### Calculated density of states near the Fermi level, volume per atom and Drude plasma energy for crystals that contain silver

Using GPAW 26.7.0 with PBEsol, we computed the density of states near the Fermi level, volume per atom and Drude plasma energy of 16 crystals that contain silver. The table gives the values.

```
crystal   structure  DOS within 0.2 eV of the Fermi level (states/eV per atom)  volume per atom (Å³)  Drude plasma energy (eV)
InAgAuPd       P3m1                                                      0.304                 20.06                     6.227
Ag3Sn         P-3m1                                                      0.294                 18.76                     8.247
ScAg2        I4/mmm                                                      0.390                 17.98                     4.371
Al3Ag        I4/mmm                                                      0.329                 16.49                    10.126
Al4Ag          I4/m                                                      0.358                 16.42                     9.456
Al3Ag          Cmmm                                                      0.354                 16.31                     9.560
AlAg       I4_1/amd                                                      0.353                 16.28                     7.978
TiAl2Ag        P3m1                                                      0.915                 16.22                     3.723
AgPd           R-3m                                                      0.477                 15.50                     6.441
TiAgIrRu       P3m1                                                      1.313                 14.87                     4.385
AgIrRuMo       P3m1                                                      0.758                 14.74                     6.114
AlCuAg         P3m1                                                      0.304                 14.61                     7.588
AgRh3        P4/mmm                                                      1.029                 14.39                     6.397
Cu2AgPt        P4mm                                                      0.348                 13.64                     6.824
AlCoAg         I4mm                                                      0.489                 13.45                     4.526
NiCu2Ag        P4mm                                                      0.543                 12.48                     5.847
```

As a tendency, a higher density of states near the Fermi level went with a lower Drude plasma energy in this table. Comparing AgRh3 with ScAg2 gave an exception. AgRh3 had a higher density of states near the Fermi level, 1.029 states/eV per atom against 0.390 states/eV per atom, and still a Drude plasma energy that was higher, 6.397 eV against 4.371 eV. The trend also failed for Al4Ag and InAgAuPd. Although Al4Ag had a higher density of states near the Fermi level than InAgAuPd (0.358 states/eV per atom vs. 0.304 states/eV per atom), the Drude plasma energy of Al4Ag (9.456 eV) was higher than that of InAgAuPd (6.227 eV).